The table below collects the minimum direct gap, electron affinity and ionisation energy for 6 sheets that contain oxygen, computed with PBE+rVV10L in VASP. For the structures, we used ones already relaxed with PBE+D3(BJ), a separate method from the one used here.

```
crystal	form	minimum direct gap (eV)	electron affinity (eV)	ionisation energy (eV)
SnO	4 layers	1.72	4.013	4.277
SbBrO	2 layers	2.23	5.066	6.625
SnO2	3 layers	2.26	6.222	8.268
PbO	2 layers	2.54	2.422	4.750
MgH2O2	2 layers	3.31	1.155	4.466
NaBH4O4	single layer	4.60	1.350	5.945
```

As a rough rule in this table, a larger electron affinity goes along with a smaller minimum direct gap, with some exceptions. One exception is SnO2 against SnO: SnO2 has the larger electron affinity (6.222 eV against 4.013 eV), yet its minimum direct gap is larger, 2.26 eV against 1.72 eV. Nothing in the table has an electron affinity above that of SnO2, 6.222 eV, or below that of MgH2O2, 1.155 eV.